**Oxygen interstitials and their maximum shift of a host atom and defect formation energy**

We calculated the maximum shift of a host atom and defect formation energy of 17 oxygen interstitials with SevenNet-0, using SevenNet, and the results are collected in the table.

| crystal | crystal structure | defect | max. shift of a host atom (Å) | defect formation energy (eV) |
|---|---|---|---|---|
| RuAs2 | Pnnm | O interstitial, cell of 25 atoms | 0.21 | 0.524 |
| Pd | fcc | O interstitial, cell of 28 atoms | 0.24 | 0.894 |
| Zr2N | P4_2/mnm | O interstitial, cell of 25 atoms | 0.29 | -4.591 |
| ScIn3 | Cu3Au type | O interstitial, cell of 33 atoms | 0.30 | -3.098 |
| TaC | I4/mmm | O interstitial, −1.6% biaxial strain in the (001) plane, cell of 33 atoms | 0.32 | 0.969 |
| NaPt2 | cubic Laves | O interstitial, cell of 25 atoms | 0.32 | -0.504 |
| ZrTaC2 | P4/mmm | O interstitial, −1.6% biaxial strain in the (001) plane, cell of 33 atoms | 0.34 | 0.450 |
| SrHfO3 | cubic perovskite | O interstitial, cell of 41 atoms | 0.42 | 1.827 |
| TaB | rock salt | O interstitial, cell of 33 atoms | 0.48 | -0.895 |
| Al2PN | R3m | O interstitial, −1.5% biaxial strain in the (0001) plane, cell of 29 atoms | 0.61 | -2.312 |
| InP | zinc blende | O interstitial, cell of 33 atoms | 0.63 | -0.982 |
| Al3InN4 | Pm-3m | O interstitial, cell of 33 atoms | 0.67 | -0.783 |
| CsLiSO4 | P6_3 | O interstitial, cell of 29 atoms | 0.68 | 1.960 |
| IrO2 | P4_2/mnm | O interstitial, cell of 25 atoms | 0.69 | 3.319 |
| AlGaIn2O6 | R3 | O interstitial, cell of 41 atoms | 0.71 | 2.080 |
| HgZnTe2 | P3m1 | O interstitial, cell of 37 atoms | 0.75 | -0.475 |
| MgTe | wurtzite | O interstitial, cell of 37 atoms | 0.78 | -1.029 |

The largest maximum shift of a host atom in the table belongs to the O interstitial in MgTe, at 0.78 Å, and the smallest to the O interstitial in RuAs2, at 0.21 Å. Knowing the defect formation energy of a crystal in this table tells us little about its maximum shift of a host atom. Averaged over the 3 crystals that contain aluminium, the maximum shift of a host atom comes to 0.66 Å. For the remaining crystals the mean is 0.46 Å.